Computed values for crystals that contain zirconium: minimum direct gap, density and mean nearest-neighbour distance

For 7 crystals that contain zirconium, we collect here the minimum direct gap, density and mean nearest-neighbour distance as calculated with PBEsol using Quantum ESPRESSO 7.5.

```
crystal    structure  minimum direct gap (eV)  density (g/cm³)  mean nearest-neighbour distance (Å)
ZrO2            C2/m                     4.64            4.642                               2.0016
MgZrAl2O6       Imm2                     3.60            4.623                               1.9097
ZrSiO4         I-4m2                     3.49            4.455                               1.8307
ZrHfPb2O6        R3m                     2.98            9.022                               2.1071
Zr3N2O3         Cmcm                     2.92            5.144                               2.0963
BaZrGe2O7       Imma                     2.23            6.261                               1.9828
ZrSi3O8         Pmmm                     1.21            4.565                               1.8093
```

The largest minimum direct gap in the table belongs to ZrO2 (4.64 eV), and the smallest to ZrSi3O8 (1.21 eV). No obvious connection between the mean nearest-neighbour distance and the minimum direct gap emerges from these values.